## Crystals of space group Pm: formation energy, mean nearest-neighbour distance and minimum direct gap

The table lists the formation energy, mean nearest-neighbour distance and minimum direct gap of 8 crystals of space group Pm. All values were calculated with PBEsol in VASP.

\begin{tabular}{lrrr}
\hline
crystal & formation energy (eV/atom) & mean nearest-neighbour distance (Å) & minimum direct gap (eV) \\
\hline
MgHg3S4 & -0.4761 & 2.50 & 0.224 \\
MgZnBi4O12 & -1.0723 & 2.09 & 0.151 \\
Mg3ZnSeS3 & -1.2203 & 2.40 & 2.539 \\
Zn3CdSn2O8 & -1.4995 & 2.00 & 0.685 \\
TaNbAs2O10 & -1.8852 & 1.84 & 1.314 \\
Li4Zn2SiGeO8 & -2.1556 & 1.80 & 3.486 \\
Y2Br3Cl3 & -2.1989 & 2.76 & 3.253 \\
ScAl3O6 & -3.0255 & 1.76 & 3.277 \\
\hline
\end{tabular}

Crystals with a higher formation energy mostly have a smaller minimum direct gap. Compare MgHg3S4 with MgZnBi4O12. The formation energy is higher for MgHg3S4 (-0.4761 eV/atom against -1.0723 eV/atom). The minimum direct gap is larger for MgHg3S4 (0.224 eV against 0.151 eV). This runs against the tendency.